Formation energy and mean nearest-neighbour distance of crystals of four elements

Here we compare 18 crystals of four elements. For each, the table gives the formation energy and mean nearest-neighbour distance. These were calculated with PET-MAD-S 1.6, using UPET.

```
crystal	formation energy (eV/atom)	mean nearest-neighbour distance (Å)
Rb12IBr10Cl (C2/m)	-2.0613	3.5416
ScAg3Bi2Se6 (P-3m1)	-0.6283	2.8589
NaSnBr2F (P4/mmm)	-1.5686	2.7989
Nb3AgPtW3 (Pmmm)	0.0824	2.7702
In4SbAs2P (Pm)	-0.3200	2.6284
Ca2Au3PdSi4 (C222)	-0.5851	2.5865
AlIn3Sb2P2 (Cm)	-0.2988	2.5409
CaCdPF (P4/nmm)	-1.9546	2.5257
Al3Ga2Sb2As3 (R3m)	-0.3995	2.5085
LuScTa2Se8 (Cm)	-1.0834	2.5061
Al3GaSbAs3 (Pm)	-0.4694	2.4875
AlGaBSb3 (P3m1)	0.0886	2.4689
In2CuAsS2 (I-4m2)	-0.5392	2.4438
CaScSiH (P-6m2)	-0.5118	2.3952
ZrNbSi2N4 (Cmmm)	-0.4885	2.1920
Hf2Te2H3F (Fmmm)	-0.7597	2.1851
Hf2TiNb4N7 (Imm2)	-1.5144	2.1740
Hf3Si2GeN8 (Pm)	-1.1922	1.8457
```

For these crystals, the formation energy and the mean nearest-neighbour distance appear unrelated. Of all crystals in the table, Rb12IBr10Cl has the largest mean nearest-neighbour distance, at 3.5416 Å. The smallest mean nearest-neighbour distance belongs to Hf3Si2GeN8, at 1.8457 Å.